# Computed maximum atomic spin moment, outward shift of the neighbours and defect formation energy for point defects in crystals that contain arsenic

We tabulate the maximum atomic spin moment, outward shift of the neighbours and defect formation energy for 10 point defects in crystals that contain arsenic. Every entry was calculated. The method is PBE, and the program is the unnamed code.

\begin{tabular}{lrrrrr}
\hline
crystal & crystal structure & defect & max. spin moment of an atom (μB) & mean outward shift of neighbours (Å) & defect formation energy (eV) \\
\hline
Ga3InSb2As2 & P3m1 & Ga vacancy (site 2 of 3), +1.6\% biaxial strain in the (0001) plane, cell of 31 atoms & 0.06 & -0.26 & 2.2 \\
In4AsPO10 & P1 & In vacancy (site 4 of 4), cell of 31 atoms & 0.08 & 0.10 & 4.7 \\
Ga2In2AsPN2 & Pm & In vacancy (site 4 of 4), cell of 23 atoms & 0.30 & 0.43 & 3.9 \\
CuAsH2O4 & Pna2\_1 & H vacancy (site 2 of 2), cell of 31 atoms & 0.23 & 0.03 & 0.5 \\
AlIn2As3 & P3m1 & Al vacancy (site 1 of 2), cell of 47 atoms & 0.17 & 0.01 & 3.6 \\
GaIn2SbAs2 & P3m1 & Sb vacancy (next to 3 Ga and 1 In), cell of 35 atoms & 0.07 & -0.69 & 2.1 \\
GaB5As6 & Cm & As vacancy (site 4 of 6), cell of 35 atoms & 0.23 & 0.27 & 4.8 \\
K4ZnAs2 & R-3m & K vacancy (9-fold site), cell of 27 atoms & 0.06 & -0.07 & 1.6 \\
K2GeAs2 & Ibam & Ge vacancy, cell of 29 atoms & 0.32 & 0.11 & 3.2 \\
Al3As2P & Imm2 & As vacancy, cell of 29 atoms & 0.06 & -0.23 & 4.0 \\
\hline
\end{tabular}

The maximum atomic spin moment mostly grows with the outward shift of the neighbours. A few crystals may break this pattern. The K vacancy in K4ZnAs2 and the Sb vacancy in GaIn2SbAs2 go against this tendency. The K vacancy in K4ZnAs2 has the larger outward shift of the neighbours, -0.07 Å against -0.69 Å. Yet its maximum atomic spin moment is smaller, 0.06 μB against 0.07 μB.